# Screening crystals of three elements by band gaps

The table below lists the band gaps of 10 crystals of three elements, calculated with LDA in Quantum ESPRESSO. All calculations start from structures previously relaxed with rVV10. Keep in mind that the mean atomic mass is taken from the formula and is not an output of the calculations.

```
crystal,mean atomic mass (u),band gap (eV)
ZnWO4 (P2/c),52.2,2.7
SrSnO2 (P4mm),59.6,1.2
BaSnO2 (P4mm),72.0,1.0
ZrSeS (P3m1),67.4,0.5
Pb2SeS (Pmn2_1),131.4,0.3
Pb2SeS (P4/nmm),131.4,0.3
Ge2SeS (Pm),64.1,0.3
Pb2SO (P-4m2),115.6,0.2
Pb2TeO (P-4m2),139.5,0.0
Ga2GeTe4 (R3m),103.2,0.0
```

- For the other crystals the mean band gap is 1.0 eV, whereas the 4 crystals that contain lead average 0.2 eV.
- Sorting the table by mean atomic mass shows the band gap mostly decreasing as the mean atomic mass increases.
- The trend has exceptions. Pb2SeS (Pmn2_1) has a higher mean atomic mass than Ga2GeTe4 (131.4 u against 103.2 u), yet its band gap, 0.3 eV, is larger than that of Ga2GeTe4, 0.0 eV.